This file holds electron mean free path at 300 K and basal-plane Drude plasma energy for 13 crystals that contain indium. The values come from r2SCAN calculations run in the unnamed code.

```json
[
  {"crystal": "InAg5", "structure": "R32", "electron mean free path at 300 K (nm)": 26.0, "basal-plane Drude plasma energy (eV)": 7.1},
  {"crystal": "In3NiCu", "structure": "P3m1", "electron mean free path at 300 K (nm)": 24.0, "basal-plane Drude plasma energy (eV)": 6.1},
  {"crystal": "InNi2Cu", "structure": "I4/mmm", "electron mean free path at 300 K (nm)": 23.2, "basal-plane Drude plasma energy (eV)": 5.2},
  {"crystal": "InCu5", "structure": "R32", "electron mean free path at 300 K (nm)": 21.0, "basal-plane Drude plasma energy (eV)": 7.7},
  {"crystal": "Hf2InC", "structure": "R3m", "electron mean free path at 300 K (nm)": 19.9, "basal-plane Drude plasma energy (eV)": 4.8},
  {"crystal": "InPd5", "structure": "R32", "electron mean free path at 300 K (nm)": 16.1, "basal-plane Drude plasma energy (eV)": 5.3},
  {"crystal": "InCu2", "structure": "P4/nmm", "electron mean free path at 300 K (nm)": 13.9, "basal-plane Drude plasma energy (eV)": 9.7},
  {"crystal": "InNi3", "structure": "I4/mmm", "electron mean free path at 300 K (nm)": 11.3, "basal-plane Drude plasma energy (eV)": 3.9},
  {"crystal": "In2Ni2Au", "structure": "P3m1", "electron mean free path at 300 K (nm)": 10.5, "basal-plane Drude plasma energy (eV)": 6.3},
  {"crystal": "In2Ni2SnSb", "structure": "P-4m2", "electron mean free path at 300 K (nm)": 10.4, "basal-plane Drude plasma energy (eV)": 5.2},
  {"crystal": "In2AuPd2", "structure": "P3m1", "electron mean free path at 300 K (nm)": 10.2, "basal-plane Drude plasma energy (eV)": 7.2},
  {"crystal": "BaMgIn3", "structure": "I-4m2", "electron mean free path at 300 K (nm)": 9.4, "basal-plane Drude plasma energy (eV)": 4.4},
  {"crystal": "In3Rh2", "structure": "P-3m1", "electron mean free path at 300 K (nm)": 7.6, "basal-plane Drude plasma energy (eV)": 5.8}
]
```

Among these crystals, the basal-plane Drude plasma energy of InCu2 is highest, at 9.7 eV. The basal-plane Drude plasma energy of InNi3 is lowest, at 3.9 eV. In this table, the electron mean free path at 300 K says little about the basal-plane Drude plasma energy. Mean basal-plane Drude plasma energy: 7.2 eV for the 4 crystals that contain copper, 5.6 eV for the others.